# Results for films that contain sulfur: ionisation energy, electron affinity, surface energy and mean nearest-neighbour distance

We calculate the ionisation energy, electron affinity, surface energy and mean nearest-neighbour distance of 12 films that contain sulfur with PBE in GPAW, and the table below gives the results.

| crystal | crystal structure | film | ionisation energy (eV) | electron affinity (eV) | surface energy (J/m²) | mean nearest-neighbour distance (Å) |
|---|---|---|---|---|---|---|
| YPbPS(110) | P4/mmm | 8.7 Å | 3.18 | 3.117 | 0.5 | 2.8250 |
| Hf3As2S3(10-10) | P-62m | 6.2 Å | 3.61 | 3.545 | 1.5 | 2.4499 |
| NaS(10-10) | P-62m | 11.1 Å | 3.78 | 3.510 | 0.4 | 2.4739 |
| SrS(110) | rock salt | 16.9 Å | 4.14 | 1.988 | 0.8 | 2.9597 |
| MgMnS2(010) | Cm | 5.5 Å | 4.44 | 4.151 | 0.6 | 2.3994 |
| PbS(10-10) | P6_3mc | 10.7 Å | 4.96 | 4.153 | 0.3 | 2.7804 |
| CaMgS2(10-10) | R-3m | 6.7 Å | 5.09 | 3.253 | 0.9 | 2.5094 |
| Li3PS4(100) | I-42m | 5.6 Å | 5.72 | 3.037 | 0.4 | 2.1581 |
| CdHgS2(11-20) | R3m | 8.4 Å | 5.83 | 4.681 | 0.3 | 2.5079 |
| TiSnS4(110) | Imma | 10.2 Å | 6.27 | 5.418 | 0.2 | 2.3964 |
| MgCdS2(11-20) | P3m1 | 8.2 Å | 6.34 | 3.868 | 0.4 | 2.4362 |
| ScInS3(010) | Cm | 3.8 Å | 6.39 | 4.232 | 0.2 | 2.4342 |

Of all entries, TiSnS4(110) shows the largest electron affinity (5.418 eV) and SrS(110) the smallest electron affinity (1.988 eV). In most cases, a larger electron affinity goes with a lower surface energy. The tendency does not hold for Hf3As2S3(10-10) and Li3PS4(100). Although Hf3As2S3(10-10) has the larger electron affinity of the two, 3.545 eV against 3.037 eV, its surface energy of 1.5 J/m² is higher than the 0.4 J/m² of Li3PS4(100). Hf3As2S3(10-10) and NaS(10-10) have nearly the same electron affinity (3.545 eV and 3.510 eV), but clearly different values of surface energy: 1.5 J/m² and 0.4 J/m².